# Distance to the site's neighbours, change in volume per atom and density of states near the Fermi level for point defects in crystals that contain nitrogen

Calculated values of distance to the site's neighbours, change in volume per atom and density of states near the Fermi level are reported here for 15 point defects in crystals that contain nitrogen. They were obtained with VASP at the PBE level.

| crystal | crystal structure | defect | mean distance to neighbours (Å) | change in volume (%) | DOS within 0.4 eV of the Fermi level (states/eV per atom) |
|---|---|---|---|---|---|
| ZrHf4CN4 | R3m | 25% As | 2.7315 | 12.161 | 0.332 |
| TaN | P6_3/mmc | 25% S | 2.5132 | 9.662 | 0.333 |
| TaNb2CN2 | P3m1 | 12.5% Bi | 2.4573 | 3.760 | 0.419 |
| Zr2Hf2CN3 | R-3m | 8.33% O | 2.3785 | 0.142 | 0.283 |
| ZrN | I4/mmm | Sc-doped, +3% biaxial strain in the (001) plane, cell of 32 atoms | 2.3198 | −0.090 | 0.344 |
| Hf2TiN3 | P2/m | O-doped, cell of 24 atoms | 2.3187 | 0.374 | 0.377 |
| ZrHf2TiN4 | P2/m | W-doped, cell of 32 atoms | 2.2737 | 0.099 | 0.360 |
| Zr3VN4 | Pm-3m | Ta-doped, cell of 32 atoms | 2.2595 | 0.432 | 0.341 |
| HfN | rock salt | C-doped, cell of 54 atoms | 2.2504 | 0.312 | 0.273 |
| TaNbN2 | P-6m2 | B-doped, cell of 36 atoms | 2.2175 | 0.625 | 0.264 |
| TiWCN | P3m1 | 25% Ta | 2.2055 | 1.149 | 0.377 |
| ZrHfTiN3 | P3m1 | V-doped, cell of 24 atoms | 2.1880 | −0.621 | 0.375 |
| Ti6NbN7 | R-3m | 14.3% C | 2.1531 | 0.902 | 0.424 |
| RuWN | P4/nmm | 12.5% C | 2.0606 | 0.733 | 0.645 |
| CaN2 | I4/mmm | 10% C | 1.2136 | 1.863 | 0.437 |

No clear relation between the density of states near the Fermi level and the change in volume per atom is apparent in this table. ZrHf4CN4 with 25% As shows the largest change in volume per atom of all entries, 12.161 %. At the other end of the range lies V-doped ZrHfTiN3, with −0.621 %.